Crystals that contain niobium: elastic constant C13, transverse speed of sound and density

We calculated the elastic constant C13, transverse speed of sound and density of 16 crystals that contain niobium. The method was MACE-MPA-0+D3(BJ), and the program was MACE.

| crystal | structure | C13 (GPa) | transverse speed of sound (km/s) | density (g/cm³) |
|---|---|---|---|---|
| NbN | I4_1md | 253 | 4.667 | 8.2 |
| NbP | I4_1md | 178 | 4.230 | 6.8 |
| NbAs | I4_1md | 170 | 3.606 | 8.2 |
| ScNbGe2O8 | I-4m2 | 141 | 3.817 | 5.0 |
| Li2TaNbO6 | R-3 | 99 | 4.040 | 5.9 |
| Li2NbVO6 | R-3 | 98 | 4.619 | 4.2 |
| Li2NbSbO6 | R-3 | 94 | 4.314 | 5.0 |
| Li2NbBiO6 | R-3 | 91 | 3.428 | 5.9 |
| LiTaNbAgO6 | R3 | 85 | 2.953 | 6.9 |
| Na2TaNbO6 | P4/mmm | 76 | 4.286 | 5.5 |
| Ba2YNbO6 | P4/mmm | 68 | 3.554 | 5.9 |
| LiNbO3 | R3c | 59 | 3.376 | 4.5 |
| NaNbO3 | R-3 | 29 | 3.049 | 4.2 |
| CsLiNb2O6 | R3 | 16 | 2.301 | 4.0 |
| NbCu3Te3Se | R3m | 15 | 1.915 | 6.4 |
| Li3NbTe3Se | R3m | 12 | 1.333 | 3.8 |

The elastic constant C13 generally increases with the transverse speed of sound. This holds for most, though not necessarily all, of the crystals. Compare Li2NbSbO6 with NbAs. The transverse speed of sound is 4.314 km/s for Li2NbSbO6 and 3.606 km/s for NbAs. The elastic constant C13, however, is 94 GPa for Li2NbSbO6 and 170 GPa for NbAs, so that of Li2NbSbO6 is lower.